# Calculated volume per atom, maximum zone-centre phonon frequency without LO shift, minimum optical phonon frequency and formation energy for crystals of two elements

For 13 crystals of two elements, the volume per atom, maximum zone-centre phonon frequency without LO shift, minimum optical phonon frequency and formation energy were calculated with MACE-MPA-0 in MACE 0.3.16 and collected in the table below.

```
crystal	structure	volume per atom (Å³)	max. phonon at Γ, no LO shift (cm⁻¹)	min. optical phonon at Γ (cm⁻¹)	formation energy (eV/atom)
Li2S	antifluorite	15.7	349.51	303.33	-1.3428
V2C	CdI2 type	10.9	558.21	193.87	-0.4651
Fe3Si	Fm-3m	11.2	293.17	191.58	-0.2956
Si9Ge	I-4	20.7	414.48	147.39	0.0039
NbAl5	R-3c	15.9	353.64	134.90	-0.2733
ScGa3	Cu3Au type	17.6	240.26	113.69	-0.5147
FeSb	NiAs type	17.7	203.24	103.14	0.0314
W6Mo	C2/m	16.0	226.34	97.05	0.0001
NbCu	NiAs type	16.8	297.73	96.96	0.6017
ZnFe5	Cmmm	12.1	274.82	96.53	0.0392
MoSn2	I4/mmm	19.6	136.20	82.18	0.2297
Ni3Pt5	Cmm2	14.1	211.56	74.45	-0.0487
AgSn3	P-6m2	25.3	108.40	13.71	0.0694
```

The crystals with the higher minimum optical phonon frequency generally had the lower formation energy. The tendency did not hold for FeSb and Ni3Pt5. With a higher minimum optical phonon frequency (103.14 cm⁻¹ against 74.45 cm⁻¹), FeSb nevertheless had the higher formation energy of the two (0.0314 eV/atom against -0.0487 eV/atom).